### Calculated outward shift of the neighbours and maximum shift of a host atom of oxygen vacancies

This table presents the outward shift of the neighbours and maximum shift of a host atom of 9 oxygen vacancies. The values were computed with MACE-MPA-0 using MACE 0.3.16.

```
crystal,crystal structure,defect,mean outward shift of neighbours (Å),max. shift of a host atom (Å)
ScNbO4,Pmc2_1,"O vacancy (site 4 of 4), cell of 23 atoms",0.201,0.3
NiO2,–,"O vacancy, sheet, cell of 35 atoms",0.051,0.2
ZrHfTi2O8,Cmm2,"O vacancy (site 4 of 4), cell of 23 atoms",0.221,0.3
Li6PBrO5,F-43m,"O vacancy (6-fold site), cell of 51 atoms",0.469,0.5
Y2O3,Ia-3,"O vacancy, cell of 39 atoms",0.175,0.2
ZrHf3O8,P2/m,"O vacancy (site 4 of 4), cell of 23 atoms",0.132,0.2
Mg3Zn2CdO6,Cm,"O vacancy (site 1 of 6), cell of 23 atoms",0.044,0.9
AlGaIn2O6,R3,"O vacancy (site 1 of 2), cell of 39 atoms",-0.006,0.4
Mg6SO5,P2/m,"O vacancy (site 2 of 3), cell of 23 atoms",0.008,0.1
```

Within this set, the outward shift of the neighbours does not follow the maximum shift of a host atom in any recognizable way. The outward shift of the neighbours is largest for the O vacancy in Li6PBrO5, with 0.469 Å, and smallest for the O vacancy in AlGaIn2O6, with -0.006 Å.